**Calculated density of states near the Fermi level, volume per atom and maximum atomic spin moment of crystals that contain silver**

The table below lists the density of states near the Fermi level, volume per atom and maximum atomic spin moment of 7 crystals that contain silver, as calculated with LDA in SIESTA. Of the quantities listed, only the mean atomic mass is independent of the calculations, since it is fixed by the formula.

| crystal | DOS within 0.2 eV of the Fermi level (states/eV per atom) | volume per atom (Å³) | max. spin moment of an atom (μB) | mean atomic mass (u) |
|---|---|---|---|---|
| Al2CoAg (P4/mmm) | 0.568 | 13.22 | 0.00 | 55.2 |
| AlCo2Ag3 (P2/m) | 1.034 | 13.61 | 0.72 | 78.1 |
| FeAg (CsCl type) | 1.294 | 13.90 | 2.71 | 81.9 |
| NiAg (WC type) | 1.112 | 13.23 | 0.20 | 83.3 |
| CoAg (WC type) | 1.345 | 13.36 | 1.63 | 83.4 |
| Co2Ag3Ru (P2/m) | 1.132 | 13.79 | 1.51 | 90.4 |
| CoCuAgIr (P3m1) | 1.022 | 12.99 | 1.53 | 105.6 |

The table shows a broad tendency for the density of states near the Fermi level to follow the maximum atomic spin moment: where the maximum atomic spin moment is larger, the density of states near the Fermi level is usually higher too. CoCuAgIr departs from this tendency. Its maximum atomic spin moment is larger than that of NiAg (1.53 μB against 0.20 μB), yet its density of states near the Fermi level is lower (1.022 states/eV per atom against 1.112 states/eV per atom). The density of states near the Fermi level ranges from 0.568 states/eV per atom for Al2CoAg to 1.345 states/eV per atom for CoAg.